**Crystals that contain arsenic: volume per atom, formation energy and density**

For 19 crystals that contain arsenic, the volume per atom, formation energy and density were calculated with SevenNet-l3i5+D3(BJ) in SevenNet and are given in the table. The formula alone determines the mean atomic mass given in the table.

| crystal | volume per atom (Å³) | mean atomic mass (u) | formation energy (eV/atom) | density (g/cm³) |
|---|---|---|---|---|
| GePbAs2 (R3m) | 29.2 | 107 | 0.0780 | 6.1 |
| As2Te2Se (R3m) | 24.7 | 97 | -0.0528 | 6.5 |
| GaIn5As6 (Cm) | 27.6 | 91 | -0.1892 | 5.5 |
| In5As3P2 (R3m) | 27.4 | 86 | -0.1756 | 5.2 |
| Ga3In2SbAs4 (R3m) | 26.3 | 86 | -0.1749 | 5.4 |
| Ga3In2As4P (R3m) | 24.6 | 77 | -0.2514 | 5.2 |
| Al2GaInSbAs3 (Cm) | 25.9 | 73 | -0.2376 | 4.7 |
| Cu3AsSe3 (R3c) | 18.7 | 72 | -0.0266 | 6.4 |
| Al2In3As3P2 (R3m) | 25.1 | 69 | -0.2897 | 4.5 |
| SbAsP2 (P1) | 20.9 | 65 | 0.0307 | 5.1 |
| Al2GaAs3 (Imm2) | 22.9 | 58 | -0.3988 | 4.2 |
| Ga5AsP4 (R3m) | 20.6 | 55 | -0.3816 | 4.4 |
| AlGa10InAs2P10 (P1) | 21.3 | 54 | -0.2297 | 4.2 |
| Al4GaAs4P (I-4) | 22.2 | 51 | -0.4489 | 3.8 |
| AuAsP2O7 (C2) | 13.2 | 41 | -1.5000 | 5.1 |
| Al4GaAsP4 (I-4) | 20.7 | 38 | -0.5291 | 3.0 |
| Al5AsP4 (R3m) | 20.7 | 33 | -0.5625 | 2.7 |
| ScAsO4 (I4_1/amd) | 11.8 | 31 | -2.2913 | 4.3 |
| AlAsO4 (P3_221) | 13.7 | 28 | -1.9883 | 3.4 |

On the whole, sorting by formation energy also sorts by mean atomic mass, with some departures. An exception: SbAsP2, with formation energy 0.0307 eV/atom, has a mean atomic mass of 65 u, while GaIn5As6, with formation energy -0.1892 eV/atom, has 91 u. So SbAsP2 has the higher formation energy, but its mean atomic mass is lower. Cu3AsSe3 has a higher formation energy than In5As3P2 (-0.0266 eV/atom against -0.1756 eV/atom), yet a lower mean atomic mass (72 u against 86 u). This pair is a further exception. Of all entries, GePbAs2 has the highest formation energy, at 0.0780 eV/atom, and ScAsO4 the lowest, at -2.2913 eV/atom. Averaged over the 3 crystals that contain oxygen, the formation energy is -1.9265 eV/atom. For the remaining crystals it is -0.2400 eV/atom.